## Table of band gaps for crystals of four elements

Using GPAW at the HSE06@PBE level, we calculated the band gaps of 6 crystals of four elements. The results are tabulated below. These calculations start from structures that had already been relaxed with LDA. The calculations do not produce the mean atomic mass, which is determined by the formula of each crystal.

```
crystal,band gap (eV),mean atomic mass (u)
CaCdSn2O4 (Pm),1.539,56.7
Ga4Hg11P4Cl16 (C2/m),2.896,90.8
SiGeSn2O8 (C2/m),3.583,38.8
BaSrZr2O6 (Fm-3m),5.198,50.3
Ca2TaAlO6 (I4/m),5.989,38.4
Y2ZrSiO7 (Cm),6.435,37.2
```

Sorting the table by band gap shows the mean atomic mass generally decreasing, with some exceptions. The tendency does not hold for Ga4Hg11P4Cl16 and CaCdSn2O4. The band gap is 2.896 eV for Ga4Hg11P4Cl16 and 1.539 eV for CaCdSn2O4, while the mean atomic mass is 90.8 u and 56.7 u respectively, so the mean atomic mass of Ga4Hg11P4Cl16 is higher. Of the crystals listed, Y2ZrSiO7 has the largest band gap (6.435 eV) and CaCdSn2O4 the smallest (1.539 eV).